# Work function and density of states near the Fermi level calculated for films with (100) faces

The following table gathers 10 films with (100) faces. For each of them, the work function and density of states near the Fermi level were obtained by calculation with r2SCAN+rVV10 in VASP. The crystal structures had been relaxed beforehand with another method, PBEsol.

\begin{tabular}{lrrrr}
\hline
crystal & crystal structure & film & work function (eV) & DOS within 0.2 eV of the Fermi level (states/eV per atom) \\
\hline
IrRe3(100) & I4/mmm & 3.9 Å & 4.832 & 1.3 \\
Ni2Cu3(100) & C2/m & 10.8 Å & 4.886 & 1.0 \\
TaVN2(100) & Imm2 & 4.3 Å & 4.142 & 1.0 \\
LaNi2Ge2(100) & I4/mmm & 8.3 Å & 3.990 & 0.6 \\
Al2Ga13W6(100) & – & 14 Å, Al at the surface & 4.611 & 0.5 \\
OsO2(100) & rutile & 11.2 Å & 5.535 & 0.5 \\
Sr5Al12Sn8(100) & – & 11 Å, Sn at the surface & 3.938 & 0.4 \\
TiPdSi2(100) & Pmn2\_1 & 7.8 Å & 4.530 & 0.4 \\
Al2Ni(100) & – & 8 Å, Al at the surface & 4.701 & 0.3 \\
Pt2SiGe(100) & Pmma & 9.8 Å & 4.908 & 0.2 \\
\hline
\end{tabular}

The work function spans a range from 3.938 eV for Sr5Al12Sn8(100) up to 5.535 eV for OsO2(100). The work function and the density of states near the Fermi level do not appear to be related in any clear way for these crystals. Compare Ni2Cu3(100) and Pt2SiGe(100), whose work function values, 4.886 eV and 4.908 eV, nearly coincide. The density of states near the Fermi level is 1.0 states/eV per atom for Ni2Cu3(100) and 0.2 states/eV per atom for Pt2SiGe(100), a clear difference.